**Crystals of space group Imm2 that contain germanium: bulk modulus, estimated Vickers hardness and longitudinal speed of sound**

The table holds calculated bulk modulus, estimated Vickers hardness and longitudinal speed of sound of 15 crystals of space group Imm2 that contain germanium. Method: PET-OMat-S. Program: UPET 0.3.1.

```
crystal     bulk modulus (GPa)  estimated Vickers hardness (GPa)  longitudinal speed of sound (km/s)
Si3GeSn2                 57.68                              4.35                                 4.8
Ge7Sn3                   48.40                              4.93                                 4.2
SiGe7Sn2                 51.93                              5.33                                 4.5
Si7Ge3Sn4                59.87                              5.53                                 5.1
SiGe4Sn                  54.04                              5.59                                 4.6
Si2Ge3Sn                 60.37                              6.17                                 5.1
Si2Ge7Sn                 57.83                              6.24                                 4.9
Ge2Sn5C3                 75.32                              6.46                                 4.6
SiGe9                    58.02                              6.72                                 4.9
Si4GeSn                  69.90                              6.76                                 6.0
GeSn3C2                  81.44                              7.06                                 4.8
Si3Ge7                   65.25                              7.31                                 5.5
SiGe8C                   69.75                              7.39                                 5.2
GeSn5C4                  92.58                              9.24                                 5.2
Si2Ge3SnN8              221.09                             24.10                                 8.6
```

Crystals with a higher bulk modulus mostly have a higher estimated Vickers hardness as well. Ge2Sn5C3 and Si3Ge7 break the trend. The bulk modulus is higher for Ge2Sn5C3 (75.32 GPa) than for Si3Ge7 (65.25 GPa). The estimated Vickers hardness is lower for Ge2Sn5C3 (6.46 GPa) than for Si3Ge7 (7.31 GPa). A further exception follows. Si3GeSn2 has a higher bulk modulus than SiGe7Sn2 (57.68 GPa against 51.93 GPa). Its estimated Vickers hardness is lower (4.35 GPa against 5.33 GPa). The bulk modulus is highest for Si2Ge3SnN8 (221.09 GPa) and lowest for Ge7Sn3 (48.40 GPa).